We calculated the change in volume per atom and distance to the site's neighbours of 19 point defects in crystals that contain tin with PBEsol, running the calculations in VASP. The table gathers the results.

| crystal | crystal structure | defect | change in volume (%) | mean distance to neighbours (Å) |
|---|---|---|---|---|
| Si3Sn5 | Cm | 20% C | -16.8 | 2.304 |
| InAu2SnBi2 | R3m | 25% As | -3.8 | 2.825 |
| WSn3O8 | Pmmm | 16.7% Ga | -3.7 | 2.015 |
| Hf3SnO8 | Immm | Al-doped, cell of 24 atoms | -2.7 | 1.970 |
| TiFe2Sn | Heusler | 25% Al | -2.5 | 2.508 |
| SnPb4S5 | R-3m | 6.25% Ga | -1.5 | 2.860 |
| SnPb4Te5 | R-3m | In-doped, cell of 30 atoms | -0.9 | 3.164 |
| SnPbSeS | Pmm2 | 12.5% P | -0.7 | 2.883 |
| Li3Ag3Sn2 | Pmmm | 16.7% Zn | -0.5 | 2.884 |
| BaSnO3 | cubic perovskite | Li-doped, cell of 40 atoms | -0.5 | 2.873 |
| Si4GeSn | P3m1 | 4.17% P | -0.2 | 2.484 |
| Si3SnC4 | R3m | B-doped, −0.5% biaxial strain in the (111) plane, cell of 32 atoms | 0.1 | 2.011 |
| LiMgPdSn | F-43m | 12.5% In | 0.8 | 2.787 |
| Si4SnC5 | Cm | Ge-doped, cell of 30 atoms | 0.9 | 1.977 |
| SnC | zinc blende | 25% N | 1.1 | 2.199 |
| Cu2ZnSnS4 | I-4 | 6.25% Cl | 1.5 | 2.578 |
| Mg2SiSnN4 | I-4 | 10% In, +3% biaxial strain in the (001) plane | 1.9 | 2.239 |
| Hf2CoAuSn2 | R3m | Pt-doped, cell of 24 atoms | 1.9 | 2.720 |
| TiSn3S8 | R-3m | Br-doped, cell of 24 atoms | 1.9 | 2.839 |

For distance to the site's neighbours, the table runs from 1.970 Å for Al-doped Hf3SnO8 up to 3.164 Å for In-doped SnPb4Te5. Knowing the change in volume per atom of a crystal in this table tells you little about its distance to the site's neighbours.